Computed effective electron mass and band gap of crystals that contain germanium

For 9 crystals that contain germanium we calculated the effective electron mass and band gap with r2SCAN in the unnamed code, and the results are gathered in the table below. Structure relaxation was done separately with r2SCAN+rVV10 before the calculations shown here. Unlike the other columns, the mean atomic mass comes straight from the formula rather than from the calculations.

```
crystal            electron mass (mₑ)  mean atomic mass (u)  band gap (eV)
GePS3 (Pc)                      0.683                  40.0           2.38
MgGe3Sn2O6 (Pmm2)               0.532                  48.0           1.01
MgGe5O6 (Pmm2)                  0.454                  40.3           0.84
MgGe4SnO6 (Pmm2)                0.427                  44.1           0.64
MgGeSn4O6 (Pmm2)                0.405                  55.6           0.34
GeBi2Se4 (R3m)                  0.274                 115.2           0.31
Ge3Sn5O8 (Imm2)                 0.256                  58.7           0.40
GeSn3O4 (P4mm)                  0.255                  61.6           0.44
Ge4TeSe2S (Cm)                  0.254                  76.0           1.01
```

The mean atomic mass and the effective electron mass broadly move in opposite directions here, with a higher mean atomic mass typically paired with a smaller effective electron mass. The tendency does not hold for GeBi2Se4 and GeSn3O4. Although the mean atomic mass of GeBi2Se4 is higher (115.2 u against 61.6 u), its effective electron mass is larger than that of GeSn3O4 (0.274 mₑ against 0.255 mₑ). GePS3 and MgGe5O6 match closely in mean atomic mass (40.0 u versus 40.3 u) but are well apart in effective electron mass, where GePS3 has 0.683 mₑ and MgGe5O6 has 0.454 mₑ.

Whether all of these crystals can be made is not something these calculations can answer, and some of them exist only on paper.